## Calculated band gap and formation energy for crystals that contain lithium

This table covers 11 crystals that contain lithium. It shows band gap and formation energy. Each value is a PBEsol result from Quantum ESPRESSO 7.5.

\begin{tabular}{lrr}
\hline
crystal & band gap (eV) & formation energy (eV/atom) \\
\hline
LiZnF3 (cubic perovskite) & 3.083 & -2.32 \\
LiVH4 (I4\_1md) & 0.000 & -0.01 \\
BaSrLi2F6 (P4/mmm) & 6.670 & -3.51 \\
Li3BiO4 (I-42m) & 1.400 & -1.51 \\
Li2Y (cubic Laves) & 0.000 & 0.12 \\
Li2Ag (P6/mmm) & 0.000 & -0.15 \\
Li2GePbS4 (P-42\_1m) & 0.000 & -0.60 \\
NaLiO4 (P2/m) & 0.000 & -0.83 \\
BaLi4La (F-43m) & 0.000 & 0.11 \\
LiAgCO3 (P2\_1) & 1.837 & -1.34 \\
LiZr2Hf (Pmm2) & 0.000 & 0.25 \\
\hline
\end{tabular}

Crystals with a larger band gap mostly have a lower formation energy. The trend is not strict. LiAgCO3 goes against this. Its band gap is larger than that of Li3BiO4, 1.837 eV against 1.400 eV. Yet its formation energy is higher: -1.34 eV/atom against -1.51 eV/atom. Formation energy spans from -3.51 eV/atom for BaSrLi2F6 to 0.25 eV/atom for LiZr2Hf. So LiZr2Hf has the highest formation energy and BaSrLi2F6 the lowest formation energy.